**Crystals that contain cobalt: density of states near the Fermi level and Fermi velocity**

For this table we took 8 crystals that contain cobalt and ran WC calculations in ABINIT 10.8.3 to get their density of states near the Fermi level and Fermi velocity. We did not relax the structures in these runs. That had been done beforehand with PBE. Unlike the other columns, the mean atomic mass needed no calculation, since the formula fixed it.

| crystal | mean atomic mass (u) | DOS within 0.2 eV of the Fermi level (states/eV per atom) | mean Fermi velocity (×10⁵ m/s) |
|---|---|---|---|
| CoSi2 (P6/mmm) | 38 | 1.01 | 3.564 |
| CoSi2 (I4/mmm) | 38 | 0.37 | 5.734 |
| CoSi2 (fluorite) | 38 | 0.35 | 7.375 |
| CoSi (CsCl type) | 44 | 0.86 | 2.511 |
| CoSi (rock salt) | 44 | 0.76 | 4.250 |
| CoSi (zinc blende) | 44 | 0.52 | 5.611 |
| CoRu2Sn (Heusler) | 95 | 1.62 | 1.734 |
| TaCoIrRu (Pmmm) | 133 | 0.86 | 3.855 |

- Of all the crystals, CoSi2 (fluorite) had the highest Fermi velocity, 7.375 ×10⁵ m/s, and CoRu2Sn had the lowest Fermi velocity, 1.734 ×10⁵ m/s.
- Crystals whose Fermi velocity was higher usually had a density of states near the Fermi level that was lower, with some exceptions.
- Take CoSi2 (P6/mmm) and CoSi (CsCl type). CoSi2 (P6/mmm) had a higher Fermi velocity (3.564 ×10⁵ m/s vs. 2.511 ×10⁵ m/s) but a higher density of states near the Fermi level (1.01 states/eV per atom vs. 0.86 states/eV per atom), which went against the trend.